Mean nearest-neighbour distance and density across crystals that contain selenium

8 crystals that contain selenium listed. Their mean nearest-neighbour distance and density were calculated with SevenNet-l3i5, run in SevenNet.

```
crystal	structure	mean nearest-neighbour distance (Å)	density (g/cm³)
RhPSe	P2_13	2.35	7.0
LiGa2CuSe4	I-4	2.46	4.7
Ga2CdSe4	spinel	2.64	5.5
PtSe	rock salt	2.65	12.2
GaInTeSe	Ima2	2.73	5.5
Cd4Te3Se	R3m	2.80	5.4
YInTeSe	Ima2	2.99	5.6
Pb2TeSe	R-3m	3.18	7.9
```

Checked mean nearest-neighbour distance against density. No clear relation in this set. Mean nearest-neighbour distance is almost equal for Ga2CdSe4 and PtSe, at 2.64 Å and 2.65 Å. But density is 5.5 g/cm³ for Ga2CdSe4 and 12.2 g/cm³ for PtSe.